The table lists the extinction coefficient at 193 nm and reflectance at 589 nm of 15 crystals of four elements, calculated with r2SCAN (shifted to the HSE06 gap) in VASP 6.6.1. No calculation is needed for the mean atomic mass: the formula gives it.

```
crystal      structure  mean atomic mass (u)  extinction coefficient at 193 nm  reflectance at 589 nm (%)
CuCSN           P6_3mc                    30                              1.21                      14.30
Li2GaInS4        I-42m                    41                              1.10                      14.74
Zn3Be2TeS4         R3m                    47                              1.74                      17.63
Y2TaNbO8            P2                    48                              0.65                      12.52
ZnCu2GeS4          I-4                    49                              1.30                      25.64
Li2TaBiO6           R3                    50                              0.53                      15.67
TaNbIn2O8           P2                    53                              1.04                      12.81
GaInCu2S4        I-42m                    55                              1.55                      22.42
AlGa4In3P8          Pm                    56                              2.97                      27.68
LaTaSn2O6        Fm-3m                    65                              1.71                      21.95
CaTa2Bi2O9      I4/mmm                    69                              1.37                      15.32
ZnCu2GeSe4       I-42m                    73                              1.65                      31.12
CaAu2SiS4         I222                    74                              1.41                      19.04
AlGa4In3As8         Pm                    78                              2.85                      32.40
In4Cu4Se7S        Imm2                    81                              1.98                      27.38
```

Where the reflectance at 589 nm is higher, the extinction coefficient at 193 nm tends to be higher too. ZnCu2GeS4 goes against this: its reflectance at 589 nm is higher than that of Zn3Be2TeS4 (25.64 % against 17.63 %), yet its extinction coefficient at 193 nm is lower (1.30 against 1.74). Li2TaBiO6 is another exception: its reflectance at 589 nm is higher than that of CuCSN (15.67 % against 14.30 %), yet its extinction coefficient at 193 nm of 0.53 is lower than the 1.21 of CuCSN. Mean reflectance at 589 nm: 15.65 % for the 5 crystals that contain tantalum, 23.23 % for the rest.